Table of crystals of space group I4mm with elastic constant C12, elastic constant C13, Poisson's ratio and minimum optical phonon frequency

For 17 crystals of space group I4mm I calculated the elastic constant C12, elastic constant C13, Poisson's ratio and minimum optical phonon frequency with PET-OMAD-S, using UPET, and collected the results in the table below.

| crystal | C12 (GPa) | C13 (GPa) | Poisson's ratio | min. optical phonon at Γ (cm⁻¹) |
|---|---|---|---|---|
| Ba3Zr2Te3S4 | 10.7 | 26.18 | 0.31 | 22.29 |
| ScAlGaN3 | 36.6 | 158.17 | 0.22 | 145.06 |
| SrMg2AlIn | 37.7 | 28.20 | 0.33 | 90.08 |
| SrGa3Pt | 42.3 | 62.98 | 0.33 | 76.16 |
| Hg4PbSe2S3 | 48.7 | 44.07 | 0.34 | 19.23 |
| LaGa3Pt | 67.7 | 74.92 | 0.35 | 60.38 |
| AlIn6As2P5 | 70.4 | 39.94 | 0.31 | 23.61 |
| MgGa3Pt | 80.2 | 50.01 | 0.35 | 103.34 |
| CaIrSi3 | 89.9 | 92.82 | 0.35 | 131.21 |
| ZrTi3Ge2 | 117.7 | 76.72 | 0.30 | 117.14 |
| CuAgRu | 157.7 | 147.87 | 0.35 | 110.38 |
| AlCuRu | 174.6 | 166.85 | 0.36 | 195.94 |
| Zr2VCN2 | 185.4 | 101.68 | 0.25 | 97.98 |
| Hf2NbC2N | 197.4 | 94.92 | 0.23 | 123.03 |
| Ti2NbCN2 | 216.6 | 119.53 | 0.25 | 178.20 |
| Pt6GeSb | 222.0 | 158.03 | 0.41 | 41.46 |
| Hf2TiNb2N5 | 248.7 | 119.17 | 0.27 | 77.55 |

If you compare the Poisson's ratio column with the minimum optical phonon frequency column, there is no clear pattern between them in this set. If you take the 5 entries that contain nitrogen, their Poisson's ratio averages 0.24. For the others the average is 0.34. The highest Poisson's ratio in the table belongs to Pt6GeSb (0.41). The lowest belongs to ScAlGaN3 (0.22).